### Calculated change in volume per atom and distance to the site's neighbours for rhodium-doped crystals

The table lists the change in volume per atom and distance to the site's neighbours of 11 rhodium-doped crystals, all calculated with PET-OMat-S in UPET.

| crystal | crystal structure | defect | change in volume (%) | mean distance to neighbours (Å) |
|---|---|---|---|---|
| WO3 | P4/nmm | Rh-doped, cell of 32 atoms | -0.520 | 1.9146 |
| PbTe | rock salt | Rh-doped, cell of 32 atoms | -2.351 | 2.8036 |
| Ni | fcc | Rh-doped, cell of 27 atoms | 1.445 | 2.5117 |
| WSi2 | I4/mmm | Rh-doped, cell of 48 atoms | 0.623 | 2.6456 |
| TiCo | CsCl type | Rh-doped, cell of 32 atoms | 1.018 | 2.6410 |
| YNi2 | cubic Laves | Rh-doped, cell of 24 atoms | 0.994 | 2.5963 |
| Cu3Pt | Cu3Au type | Rh-doped, cell of 32 atoms | 0.667 | 2.6545 |
| Al4CoNi3 | P4/mmm | Rh-doped, cell of 32 atoms | 1.146 | 2.5366 |
| TaCo4Ir | F-43m | Rh-doped, cell of 24 atoms | 1.485 | 2.4335 |
| FeCo | R-3m | Rh-doped, cell of 32 atoms | 0.962 | 2.5554 |
| CaF2 | fluorite | Rh-doped, cell of 24 atoms | -0.501 | 2.3803 |

At 2.8036 Å, the distance to the site's neighbours of Rh-doped PbTe is the largest in the table. At the other end stands Rh-doped WO3, whose distance to the site's neighbours of 1.9146 Å is the smallest. The distance to the site's neighbours does not follow the change in volume per atom in any clear way here.